# Crystals that contain indium: computed elastic constant C44 and Young's modulus

Collected here are the elastic constant C44 and Young's modulus of 9 crystals that contain indium, as obtained from MACE-MPA-0+D3(BJ) calculations in MACE 0.3.16.

| crystal | structure | C44 (GPa) | Young's modulus (GPa) |
|---|---|---|---|
| Sc2Al2InN5 | I4/mmm | 141.42 | 343 |
| Y2Sc4InN7 | I4mm | 139.68 | 331 |
| GaInAs2 | P-4m2 | 38.25 | 64 |
| InS | P6_3/mmc | 16.58 | 59 |
| In6SbAs5 | P3m1 | 15.88 | 50 |
| In2CuAgS4 | P-4m2 | 22.70 | 48 |
| In4Se3S | R3m | 10.92 | 42 |
| In2Tl2CdAs4Se | R3m | 11.73 | 38 |
| ScGaIn2Sb4 | P3m1 | 5.42 | 29 |

Where the elastic constant C44 is higher, the Young's modulus is mostly higher too. An exception to the tendency is found in In2CuAgS4 and InS, where the elastic constant C44 is higher for In2CuAgS4 (22.70 GPa versus 16.58 GPa) while the Young's modulus of In2CuAgS4 is lower (48 GPa versus 59 GPa).